Below are the ionisation energy and band gap of 6 films that contain silicon. All values come from AM05 calculations run in SIESTA 5.4.2. Before these calculations, all structures had been relaxed with PBE.

```
crystal         crystal structure             film  ionisation energy (eV)  band gap (eV)
Si2Ge(001)                   C2/c  9.7 Å, H-capped                   4.386           0.83
TiSi3C4(11-20)               P3m1            7.8 Å                   4.455           0.73
SiC(10-10)                 P6_3mc  8.1 Å, H-capped                   4.940           2.67
Si2GeSn(11-20)               P3m1  4.1 Å, H-capped                   5.306           2.58
ZnSiO3(100)                  C2/m           11.8 Å                   6.225           1.30
SiO2(110)                     I-4           18.8 Å                   8.140           3.95
```

Across the table, the band gap tends to be larger in crystals whose ionisation energy is higher. The tendency does not hold for ZnSiO3(100) and SiC(10-10). Although the ionisation energy of ZnSiO3(100), 6.225 eV, is higher than that of SiC(10-10), 4.940 eV, its band gap of 1.30 eV is smaller than the 2.67 eV of SiC(10-10). The highest ionisation energy in the table belongs to SiO2(110), at 8.140 eV, and the lowest to Si2Ge(001), at 4.386 eV.